Degrees of spin polarisation near the Fermi level across crystals that contain chromium

Here we have 11 crystals that contain chromium, and the table gives their degrees of spin polarisation near the Fermi level as we calculate them with PBE in VASP 6.6.1. We don't compute the mean atomic mass. It follows directly from the chemical formula.

| crystal | degree of spin polarisation (%) | mean atomic mass (u) |
|---|---|---|
| Ti2CrCN2 (P-3m1) | 13 | 31.29 |
| MnCrBi2 (P-3m1) | 27 | 131.22 |
| Cr2SbAs (P-6m2) | 32 | 75.17 |
| HfCrN2 (P-6m2) | 34 | 64.62 |
| CrP (P6_3/mmc) | 35 | 41.48 |
| CrRuCN (R3m) | 52 | 44.77 |
| Cr2AuRuO4 (C2/m) | 64 | 58.25 |
| Cr2HF (P-4m2) | 64 | 31.00 |
| CrS2 (I-42d) | 97 | 38.71 |
| Cr2FeAuO4 (C2/m) | 98 | 52.60 |
| CrCuAsI (R3m) | 100 | 79.34 |

We find no clear link between mean atomic mass and degree of spin polarisation near the Fermi level across this table.